Ionisation energy and band gap of single layers

This table brings together 14 single layers and reports their ionisation energy and band gap, which we compute with RPBE in SIESTA 5.4.2.

```
crystal       ionisation energy (eV)  band gap (eV)
CdF2                           8.610            4.0
CrCl3                          6.670            1.7
CoCl2                          6.119            0.4
SnSe2                          6.035            0.9
BN                             5.831            4.5
Zr2Se3S                        5.670            0.7
CrI3                           5.642            1.1
HfSe2                          5.585            0.8
Bi2As4Te3Se6                   5.585            0.7
PtSe2                          5.554            1.3
SnO                            4.821            2.9
MoTe2                          4.792            1.0
SnS                            4.375            1.2
SnSe                           4.224            1.0
```

Across the table, the band gap and the ionisation energy appear unrelated. CoCl2 has the smallest band gap of the set and BN the largest, with 0.4 eV and 4.5 eV. Averaged over the 6 crystals that contain selenium, the band gap comes to 0.9 eV, compared with 2.1 eV for the rest.